The table below lists the density, volume per atom, transverse speed of sound and bulk modulus of 18 crystals of space group Cmm2 that contain molybdenum, all calculated with PET-OMat-S in UPET 0.3.1.

```
crystal      density (g/cm³)  volume per atom (Å³)  transverse speed of sound (km/s)  bulk modulus (GPa)
W3Mo5                  13.43                15.938                              3.02               264.2
WMoSi2Ge2               9.19                14.486                              3.88               182.5
Rb4MoSe2S2              3.34                36.426                              1.35                11.3
TaW2Mo                 16.20                16.516                              2.53               256.7
Nb3W4Mo                13.66                16.862                              2.49               232.3
NbMo                    9.25                16.958                              2.48               207.8
TaWMo2Si8               7.78                13.890                              4.42               198.7
Ta2NbWMo2              13.55                16.967                              2.16               223.0
ZrFe3Mo3Ge6             8.09                15.507                              3.23               158.0
ZrFe3Mo3Sn6             8.74                18.397                              2.77               119.7
TiTaNbMo3              10.15                16.614                              2.17               197.5
TaNbAgMo3              11.00                16.843                              1.83               188.3
Ta2W3Mo                16.70                16.726                              2.36               246.8
TaNbNiMo3              10.91                15.744                              2.50               214.4
TaNbWMo3               12.44                16.592                              2.60               234.2
TaNbAlMo3               9.90                16.462                              2.46               196.3
ZrFe3Mo3Si6             6.37                14.348                              3.83               172.3
NbW2Mo3                12.71                16.291                              2.88               249.8
```

The highest bulk modulus in the table belongs to W3Mo5 (264.2 GPa). The lowest bulk modulus belongs to Rb4MoSe2S2 (11.3 GPa). There is a general tendency for the density to be higher in crystals whose bulk modulus is higher. Exceptions exist. Take NbMo: its bulk modulus, 207.8 GPa, is higher than that of TaNbAgMo3, 188.3 GPa. Yet its density, 9.25 g/cm³, is lower than that of TaNbAgMo3, 11.00 g/cm³. Likewise, the bulk modulus of W3Mo5 (264.2 GPa) is higher than that of Ta2W3Mo (246.8 GPa), yet the density of W3Mo5 is lower, at 13.43 g/cm³ against 16.70 g/cm³.